**The change in volume per atom and distance to the site's neighbours of point defects in crystals that contain sulfur**

What follows is a table of 11 point defects in crystals that contain sulfur with their change in volume per atom and distance to the site's neighbours, each value calculated with PBEsol in the unnamed code.

| crystal | crystal structure | defect | change in volume (%) | mean distance to neighbours (Å) |
|---|---|---|---|---|
| ScInS2 | P6_3/mmc | Sb-doped, cell of 32 atoms | 1.68 | 2.9468 |
| Cd5Se2S3 | R3m | 25% Sb | 1.50 | 2.8035 |
| CdS | rock salt | 12.5% Lu | 1.56 | 2.7004 |
| Mg2Zn2BeS5 | R3m | Sb-doped, cell of 40 atoms | 2.02 | 2.4815 |
| KCSN | Pbcm | P-doped, cell of 32 atoms | 4.19 | 1.5970 |
| Sn2S3 | Pnma | 6.25% Bi | 0.48 | 2.7496 |
| CdAg2SnSeS3 | Cm | Co-doped, cell of 32 atoms | -1.87 | 2.2467 |
| HgS | zinc blende | 6.25% Cl | 1.79 | 2.8590 |
| Cu2ZnSnS4 | I-42m | Rh-doped, cell of 32 atoms | -0.07 | 2.2550 |
| Se3S | P3_121 | Bi-doped, cell of 36 atoms | 1.15 | 2.7599 |
| NbPS4 | I-4 | W-doped, cell of 48 atoms | 0.31 | 2.2352 |

Between the change in volume per atom and the distance to the site's neighbours I can see no clear relation in this table. Averaged over the 3 crystals that contain tin, the change in volume per atom is -0.49 %, compared with 1.78 % for the rest. Of all the crystals in the table, P-doped KCSN has the largest change in volume per atom, at 4.19 %, while Co-doped CdAg2SnSeS3 has the smallest, at -1.87 %.